Here we turn to 10 crystals of space group Pm-3. Their formation energy, density and lattice parameter a, as calculated with PET-MAD-S 1.6 in UPET, are listed in the table that follows.

| crystal | formation energy (eV/atom) | density (g/cm³) | a (Å) |
|---|---|---|---|
| Nb6SnPb | -0.1011 | 9.66 | 5.3356 |
| Nb6BiSb | -0.2020 | 9.77 | 5.3242 |
| Nb6AlBi | -0.1469 | 8.93 | 5.2845 |
| Nb6AlSn | -0.2222 | 8.02 | 5.2599 |
| Nb6AlIn | -0.1395 | 7.98 | 5.2590 |
| Nb6AlSb | -0.2950 | 8.09 | 5.2529 |
| Nb6AlAs | -0.3561 | 7.93 | 5.1677 |
| Ti7Ir | -0.2519 | 6.66 | 5.0841 |
| AlPtMo6 | -0.2405 | 10.82 | 4.9661 |
| AlMo6Si | -0.2929 | 8.78 | 4.9229 |

On the whole, crystals with a larger lattice parameter a also tend to have a higher formation energy, although the trend is not without exceptions. Looking closely, Nb6AlSb and AlPtMo6 do not fit the pattern. The lattice parameter a is 5.2529 Å for Nb6AlSb and 4.9661 Å for AlPtMo6, while the formation energy is -0.2950 eV/atom for Nb6AlSb and -0.2405 eV/atom for AlPtMo6, so the formation energy of Nb6AlSb is lower. A further exception appears when we compare Nb6BiSb with Nb6AlIn. Although Nb6BiSb has a larger lattice parameter a than Nb6AlIn, 5.3242 Å as opposed to 5.2590 Å, its formation energy is lower, at -0.2020 eV/atom compared with -0.1395 eV/atom.